Calculated densities of states at the Fermi level of crystals of four elements

Using the unnamed code with r2SCAN, the densities of states at the Fermi level were calculated for 8 crystals of four elements, and the results are gathered in the table. The structures used here come from a prior relaxation with PBEsol. Unlike the other columns, the mean atomic mass comes from the formula alone rather than from the calculations.

\begin{tabular}{lrr}
\hline
crystal & mean atomic mass (u) & DOS at the Fermi level (states/eV per atom) \\
\hline
Y2MnCoPb2 (P-4m2) & 117.7 & 0.771 \\
Sr2Mn2ZnPb3 (I4mm) & 121.5 & 0.612 \\
Gd2TiCoO6 (Fm-3m) & 51.7 & 0.479 \\
Pd3PtGe2Sn2 (Pm) & 112.1 & 0.223 \\
Pd3PtSi2Ge2 (Pm) & 89.5 & 0.219 \\
Pb2BiAsO6 (P4/mmm) & 79.4 & 0.164 \\
Si5Ge2Sn2C (Imm2) & 53.5 & 0.124 \\
CsYGa4H4 (P2/m) & 50.5 & 0.071 \\
\hline
\end{tabular}

Among these crystals, Y2MnCoPb2 has the highest density of states at the Fermi level at 0.771 states/eV per atom, while CsYGa4H4 has the lowest at 0.071 states/eV per atom. There is a general trend for the density of states at the Fermi level to be higher where the mean atomic mass is higher. Pd3PtSi2Ge2 does not fit this tendency: its mean atomic mass is higher than that of Gd2TiCoO6 (89.5 u against 51.7 u), yet its density of states at the Fermi level is lower (0.219 states/eV per atom against 0.479 states/eV per atom). Of the crystals in the table, 3 contain lead. Their mean density of states at the Fermi level is 0.516 states/eV per atom, against 0.223 states/eV per atom for the others.